## Calculated Fermi velocities of crystals of two elements

Calculations with rSCAN in GPAW were carried out for 18 crystals of two elements, and the resulting Fermi velocities are tabulated below. All structures used here had been relaxed beforehand, with PBEsol. The mean atomic mass is not a result of the calculations but follows directly from the chemical formula.

```
crystal,structure,mean Fermi velocity (×10⁵ m/s),mean atomic mass (u)
TiH2,fluorite,1.99,17
BP,NiAs type,11.01,21
MgAl2,CdI2 type,12.26,26
TiN,rock salt,7.49,31
AlAs,rock salt,7.32,51
TiFe,CsCl type,5.47,52
YSc,WC type,2.73,67
AlCd,Fd-3m,12.94,70
TaSi2,I4/mmm,7.96,79
LiBi,P4/mmm,14.61,108
TaMo2,I4/mmm,8.14,124
IrRu,P4/mmm,7.41,147
ZrTa2,I4/mmm,3.96,151
NiAu3,Cu3Au type,5.11,162
HgTe,rock salt,8.05,164
BiSb,rock salt,7.03,165
InAu3,P-3m1,10.23,176
BaBi3,Cu3Au type,8.67,191
```

Of the crystals listed, LiBi has the highest Fermi velocity (14.61 ×10⁵ m/s), while TiH2 has the lowest Fermi velocity (1.99 ×10⁵ m/s). When the Fermi velocity is compared with the mean atomic mass, no consistent pattern is found for these crystals. A mean Fermi velocity of 10.84 ×10⁵ m/s is obtained for the 3 crystals that contain aluminium, and one of 7.32 ×10⁵ m/s for the rest.